# Calculated effective hole mass and band gap of crystals of space group R3

The table lists the calculated effective hole mass and band gap of 12 crystals of space group R3, obtained at the PBE level with GPAW 26.7.0. All crystal structures had been relaxed beforehand using PBEsol. No calculation was needed for the mean atomic mass, which followed from each formula. The calculations left open whether all of these crystals could be made. A few existed only as predictions on paper.

```
crystal    hole mass (mₑ)  mean atomic mass (u)  band gap (eV)
HfZn2GeO6           3.485                 47.79          3.128
LuAl2GaO6           3.087                 39.47          3.973
HfZn2SiO6           2.940                 43.33          3.544
Zn2SiSnO6           2.134                 37.35          2.406
Li2TiMoO6           1.976                 25.37          3.157
ScAl2InO6           1.970                 30.97          3.537
InFe3O6             1.768                 37.83          0.431
Li2MoSnO6           1.725                 32.45          2.202
AlFe3O6             1.310                 29.05          0.413
Li7VO6              1.089                 13.97          1.835
ScAlGa2S6           0.889                 40.37          1.529
SiGeSn2O6           0.488                 43.41          2.034
```

- Where the band gap was larger, the effective hole mass was usually larger too.
- Not every pair followed this tendency. SiGeSn2O6 had the larger band gap (2.034 eV against 0.431 eV for InFe3O6), yet its effective hole mass was smaller: 0.488 mₑ against 1.768 mₑ.
- The effective hole mass ranged from 0.488 mₑ for SiGeSn2O6 to 3.485 mₑ for HfZn2GeO6.
- HfZn2GeO6 and Li2TiMoO6 matched closely in band gap, with 3.128 eV and 3.157 eV, while their effective hole masses of 3.485 mₑ and 1.976 mₑ were clearly apart.
- The mean effective hole mass was 2.853 mₑ for the 3 crystals that contain zinc and 1.589 mₑ for the remainder.